# Results for crystals of space group I-42d that contain tellurium: lattice parameter c and volume per atom

The table below lists the lattice parameter c and volume per atom of 9 crystals of space group I-42d that contain tellurium, calculated with PBEsol in CP2K.

```
crystal   c (Å)  volume per atom (Å³)
LiAlTe2  11.870                30.047
LiGaTe2  11.884                29.864
AlAgTe2  12.196                30.833
GaAgTe2  12.230                30.607
AlAuTe2  12.327                30.075
InCuTe2  12.479                30.376
LiInTe2  12.701                32.996
In2SnTe  13.432                36.936
Lu2SnTe  14.332                39.065
```

- In most cases, the crystals with the larger volume per atom also showed the larger lattice parameter c.
- The trend did not hold for AlAgTe2 and AlAuTe2: AlAgTe2 had the larger volume per atom (30.833 Å³, against 30.075 Å³ for AlAuTe2), but its lattice parameter c, 12.196 Å, was smaller than that of AlAuTe2, 12.327 Å.
- Of the crystals in the table, Lu2SnTe had the largest lattice parameter c (14.332 Å) and LiAlTe2 the smallest lattice parameter c (11.870 Å).